For 14 crystals that contain zirconium, the transverse speed of sound and Poisson's ratio listed here come from calculations with PET-MAD-S 1.6, carried out in UPET. One column stands apart: the mean atomic mass is read off the formula, not obtained from the calculations.

| crystal | structure | transverse speed of sound (km/s) | mean atomic mass (u) | Poisson's ratio |
|---|---|---|---|---|
| Zr3Hf3CN5 | Cm | 3.96 | 74.27 | 0.2235 |
| ZrAg | R-3m | 1.22 | 99.55 | 0.4167 |
| ZrMoSiC | R3m | 3.78 | 56.82 | 0.2867 |
| Zr2Ge2PCl | P4mm | 3.35 | 65.69 | 0.2503 |
| Zr2Hf2CN3 | R-3m | 3.79 | 74.18 | 0.2223 |
| Zr8SiCN6 | C2/m | 4.24 | 53.37 | 0.2493 |
| Zr3Ge3N8 | R3 | 3.54 | 43.12 | 0.2563 |
| Zr3PtS8 | R-3m | 2.37 | 60.44 | 0.2537 |
| Zr2TiSnS8 | C2/m | 2.76 | 50.46 | 0.2471 |
| Zr3HfNbC3N2 | Imm2 | 4.37 | 60.91 | 0.2248 |
| ZrTa3C4 | Pmmm | 3.48 | 85.26 | 0.2489 |
| ZrWO4 | Pc | 3.10 | 56.51 | 0.3271 |
| ZrCdAu6Se6 | R3 | 1.31 | 132.81 | 0.2898 |
| ZrHf3NbC3N2 | Imm2 | 3.85 | 78.36 | 0.2144 |

Of all the crystals listed, ZrAg has the highest Poisson's ratio, namely 0.4167, and ZrHf3NbC3N2 the lowest, namely 0.2144. As a rule, crystals with a higher transverse speed of sound here have a lower Poisson's ratio, though the pattern is not without exceptions. ZrMoSiC and Zr2TiSnS8 go against the tendency: ZrMoSiC has the higher transverse speed of sound of the two (3.78 km/s against 2.76 km/s), while its Poisson's ratio is higher (0.2867 against 0.2471). Likewise, the transverse speed of sound of Zr8SiCN6 is higher than that of Zr2Hf2CN3, 4.24 km/s against 3.79 km/s, and still its Poisson's ratio is higher, with 0.2493 for Zr8SiCN6 compared with 0.2223 for Zr2Hf2CN3. The 4 crystals in the table that contain hafnium have a mean Poisson's ratio of 0.2213, compared with 0.2826 for the rest.